**The band gap, density and minimum optical phonon frequency of crystals that contain sulfur**

Using PBEsol+D3 in SIESTA 5.4.2, we obtain the band gap, density and minimum optical phonon frequency of 17 crystals that contain sulfur. The table below lists the results.

```
crystal       structure  band gap (eV)  density (g/cm³)  min. optical phonon at Γ (cm⁻¹)
AgAuS              Cmcm          0.000            10.18                             27.6
CdHgSeS            P3m1          0.189             6.88                             28.6
CdAu2SnS4         I-42m          0.000             6.75                            -36.0
Cd4Te3S            Pmm2          0.618             5.82                             23.5
Cd5TeSe2S2        I-4m2          0.636             5.66                             20.2
In4TeSe2S          P3m1          0.218             5.50                             20.4
Cd4TeS3            P3m1          0.000             5.41                             18.6
ZnCd3SeS3           R3m          1.265             5.17                             43.6
CdCu2SiSe2S2       Fmm2          0.931             5.06                             39.0
CdZnS2              R3m          1.525             4.65                             53.2
LiInS2             R-3m          1.521             4.26                            157.5
ZnS              P6_3mc          2.475             4.24                             47.1
GaS            P6_3/mmc          1.354             4.05                             29.6
Li2CdSnS4         I-42m          1.891             3.57                             69.2
Mg3Te2S           I-4m2          2.266             3.47                             45.8
Mg4TeS3            P3m1          1.409             2.69                             41.2
Al2CS              P3m1          1.497             2.66                            145.0
```

The density ranges from 2.66 g/cm³ for Al2CS to 10.18 g/cm³ for AgAuS. The table shows a general tendency for the band gap to decrease as the density increases, although not in every case. The tendency does not hold for ZnS and Al2CS. With 4.24 g/cm³ against 2.66 g/cm³, ZnS has the higher density, yet its band gap is larger: 2.475 eV against 1.497 eV. Whenever the table shows a negative phonon frequency, the value corresponds to an imaginary frequency and signals that this form of the structure is not stable. Calculations of this kind do not show whether all of these crystals can be made, and some of them exist only on paper.